# Calculated surface energy and mean nearest-neighbour distance for films with (110) faces that contain copper

Here you find calculated surface energy and mean nearest-neighbour distance for 11 films with (110) faces that contain copper. The method is MEAM, and the program is LAMMPS.

\begin{tabular}{lrrrr}
\hline
crystal & crystal structure & film & surface energy (J/m²) & mean nearest-neighbour distance (Å) \\
\hline
CuPd(110) & CsCl type & 6.3 Å & 1.52 & 2.506 \\
NiCu3(110) & Pmmm & 4.2 Å & 1.23 & 2.448 \\
NiCu(110) & P4/mmm & 15.7 Å & 1.57 & 2.499 \\
Cu(110) & fcc & 19.3 Å & 1.41 & 2.518 \\
CuPt3(110) & Pmmm & 4.5 Å & 1.66 & 2.644 \\
NiCu2(110) & fluorite & 11.4 Å & 1.00 & 2.360 \\
CuPt(110) & P4/mmm & 7.8 Å & 2.01 & 2.626 \\
Cu3Pt(110) & Pmmm & 8.7 Å & 1.40 & 2.522 \\
Cu2Pt(110) & Immm & 10.9 Å & 1.49 & 2.565 \\
NiCu5(110) & C2/m & 9.8 Å & 1.47 & 2.496 \\
CoCu3(110) & P4/mmm & 3.5 Å & 1.47 & 2.427 \\
\hline
\end{tabular}

As a rule, a higher surface energy comes with a larger mean nearest-neighbour distance. There may be exceptions. Take NiCu(110) and Cu3Pt(110). The surface energy of NiCu(110) is higher (1.57 J/m² vs. 1.40 J/m²), but its mean nearest-neighbour distance is smaller (2.499 Å vs. 2.522 Å). This goes against the trend. NiCu2(110) has the smallest mean nearest-neighbour distance of all entries. CuPt3(110) has the largest mean nearest-neighbour distance.